Below are 13 films with (11-20) faces with their band gap and electron affinity, each calculated in GPAW 26.7.0 using HSE06@PBE. The crystal structures come from an earlier relaxation with r2SCAN.

\begin{tabular}{lrrrr}
\hline
crystal & crystal structure & film & band gap (eV) & electron affinity (eV) \\
\hline
NaYS2(11-20) & R-3m & 7.9 Å & 3.6 & 2.09 \\
Zn2BeS3(11-20) & P3m1 & 7.3 Å & 4.2 & 2.84 \\
InAlN2(11-20) & R3m & 9.9 Å & 1.9 & 4.04 \\
Zn2HgTe3(11-20) & P3m1 & 8.8 Å & 2.0 & 3.61 \\
PbS(11-20) & P6\_3mc & 8.2 Å & 1.7 & 3.33 \\
AlGaAsP(11-20) & P3m1 & 5.9 Å & 1.7 & 4.21 \\
AlInAs2(11-20) & R3m & 6.3 Å & 1.1 & 4.47 \\
GaAlN2(11-20) & P3m1 & 4.7 Å & 2.8 & 3.47 \\
SiSn(11-20) & wurtzite & 6.3 Å, H-capped & 2.6 & 2.82 \\
GeTe(11-20) & R3m & 6.3 Å & 1.1 & 4.16 \\
GaBN2(11-20) & P3m1 & 5.7 Å & 3.1 & 2.88 \\
MgCdS2(11-20) & R3m & 6.1 Å & 3.4 & 3.39 \\
AlP(11-20) & wurtzite & 11.6 Å & 2.6 & 3.57 \\
\hline
\end{tabular}

A larger band gap mostly comes with a smaller electron affinity. Exceptions exist, among them MgCdS2(11-20) and SiSn(11-20). The band gap of MgCdS2(11-20) is larger (3.4 eV versus 2.6 eV), while its electron affinity is larger (3.39 eV versus 2.82 eV). The electron affinity ranges from 2.09 eV for NaYS2(11-20) to 4.47 eV for AlInAs2(11-20).